Below are calculated values for 14 crystals that contain carbon. The table gives the density, formation energy and volume per atom, computed with rev-vdW-DF2 in Quantum ESPRESSO.

```
crystal            density (g/cm³)  formation energy (eV/atom)  volume per atom (Å³)
LiC12 (P6/mmm)                2.26                       −0.06                   8.5
Si6GeC5 (P3m1)                3.39                       −0.08                  12.3
Si4GeC3 (P6_3mc)              3.50                        0.03                  13.1
SiC (rock salt)               3.98                        0.44                   8.4
ZrSiC2 (R3m)                  4.23                        0.32                  14.1
NbSi5Ge3C3 (P3m1)             4.56                        0.15                  14.8
Ti4TeSe3C2 (Amm2)             4.74                       −0.65                  20.3
HfSi4Ge4C (R3m)               5.06                        0.28                  19.5
Ti4Te3SeC2 (Amm2)             5.15                       −0.54                  21.8
GeSnPbC (R3m)                 7.06                        0.80                  24.2
TaGeSnC (P3m1)                8.13                        0.59                  19.6
InAuB2C2 (P-3m1)              8.55                        0.41                  11.6
GePb3C2 (P3m1)                8.60                        1.17                  23.1
SiPb7C8 (P3m1)                9.35                        1.38                  17.5
```

The density and the formation energy tend to rise together. A higher density usually comes with a higher formation energy. Compare Ti4Te3SeC2 with SiC. The density is 5.15 g/cm³ for Ti4Te3SeC2 and 3.98 g/cm³ for SiC. The formation energy is −0.54 eV/atom for Ti4Te3SeC2 and 0.44 eV/atom for SiC, so it is lower for the crystal with the higher density. Ti4TeSe3C2 and Si4GeC3 also break the trend. Ti4TeSe3C2 has the higher density (4.74 g/cm³ against 3.50 g/cm³), but its formation energy is lower (−0.65 eV/atom against 0.03 eV/atom).